# Worked example: minimum direct gap, formation energy and volume per atom of crystals of space group Pnma

For this exercise we take 6 crystals of space group Pnma and tabulate their minimum direct gap, formation energy and volume per atom, values that were calculated with PBEsol using VASP.

\begin{tabular}{lrrr}
\hline
crystal & minimum direct gap (eV) & formation energy (eV/atom) & volume per atom (Å³) \\
\hline
K2S3 & 1.196 & -0.8162 & 26.363 \\
K2Se3 & 0.912 & -0.7837 & 29.348 \\
LuGaO3 & 3.849 & -2.7983 & 10.688 \\
K2Te3 & 0.748 & -0.6820 & 36.498 \\
Mg3AsN & 1.480 & -0.8043 & 14.886 \\
CuBiTe2 & 0.576 & -0.0938 & 29.056 \\
\hline
\end{tabular}

The minimum direct gap is largest for LuGaO3, at 3.849 eV, and smallest for CuBiTe2, at 0.576 eV. Broadly speaking, the crystals with a larger minimum direct gap are those with a lower formation energy, though the link is a tendency rather than a rule. Mg3AsN and K2S3 go against this tendency. Mg3AsN has the larger minimum direct gap (1.480 eV against 1.196 eV), yet its formation energy is higher: -0.8043 eV/atom against -0.8162 eV/atom. The series K2S3 1.196 eV, K2Se3 0.912 eV, K2Te3 0.748 eV replaces a single element by the next one down its group, and each step lowers the minimum direct gap. Taking the 3 crystals that contain potassium as one group, we find a mean minimum direct gap of 0.952 eV, and for all other crystals 1.968 eV.